# Computed minimum direct gaps for a set of crystals of three elements

Calculations with LDA, carried out in FLEUR, gave the minimum direct gaps of 12 crystals of three elements shown in the table. Structural relaxation had been carried out beforehand with PBE+D3(BJ), and those structures were used without change. The mean atomic mass column was determined from the composition alone and did not depend on the calculations.

```
crystal          mean atomic mass (u)  minimum direct gap (eV)
B2PN (Cmm2)                     16.65                      0.8
LiSbO2 (P4mm)                   40.17                      1.6
ScCuCl4 (P2/m)                  41.72                      0.5
SrHBr (P4/nmm)                  56.18                      3.4
Mo2TeS3 (P3m1)                  69.28                      1.0
InBrO (Pmmn)                    70.24                      1.9
Mo4Se7S (Cm)                    80.72                      1.1
BiTeCl (P6_3mc)                124.01                      1.1
TiPbI6 (R3)                    127.06                      0.8
LaInTe3 (P3m1)                 127.31                      0.6
WTeSe (P6_3mc)                 130.14                      1.4
SnPb3I8 (P2/m)                 146.29                      1.8
```

In this set of crystals, the mean atomic mass varied without any apparent dependence on the minimum direct gap.